Below, the minimum direct gaps are listed for 8 crystals of space group P-3m1. These values were obtained from calculations with HSE06 in VASP. The crystal structures had been relaxed with PBE before these calculations were made. The mean atomic mass in the table was not calculated but follows from the formula of each crystal.

```
crystal     mean atomic mass (u)  minimum direct gap (eV)
Li2ScAlO4                  18.73                      5.0
Ti2SnPb3O9                 65.34                      3.9
YIn2N3                     60.09                      1.7
Y2InN3                     55.78                      3.1
YGa2N3                     45.06                      2.5
YAl2N3                     30.82                      2.6
SnPb2Te2Se                144.55                      0.8
Na3AsP2H18                  9.33                      1.5
```

The minimum direct gap ranges from 0.8 eV for SnPb2Te2Se to 5.0 eV for Li2ScAlO4. Within this table, the mean atomic mass gives no clear indication of the minimum direct gap. When one element is exchanged for heavier members of the same group, as in YAl2N3 2.6 eV, YGa2N3 2.5 eV, YIn2N3 1.7 eV, the minimum direct gap falls at each step.